The following table holds calculated values. It gives the band gaps for 6 crystals that contain selenium. The calculations used G0W0@PBEsol in VASP. The structures used here were not relaxed with the same method. Their relaxation had been done with LDA. The formula of each crystal gives its mean atomic mass. No calculation is involved in that value.

| crystal | structure | mean atomic mass (u) | band gap (eV) |
|---|---|---|---|
| Li3PSe2S2 | Fmm2 | 34 | 3.832 |
| MgZnSeS | P3m1 | 50 | 3.228 |
| MgZnSe2 | R3m | 62 | 2.975 |
| SiGeSe2S2 | C2 | 54 | 2.745 |
| K2PtSeS | Pmmm | 77 | 2.317 |
| CdSe | zinc blende | 96 | 1.309 |

Crystals with a higher mean atomic mass mostly have a smaller band gap. Compare MgZnSe2 with SiGeSe2S2. The mean atomic mass is higher for MgZnSe2 (62 u against 54 u). The band gap is larger for MgZnSe2 (2.975 eV against 2.745 eV). This runs against the tendency. Li3PSe2S2 has the largest band gap in the table, at 3.832 eV. CdSe has the smallest, at 1.309 eV.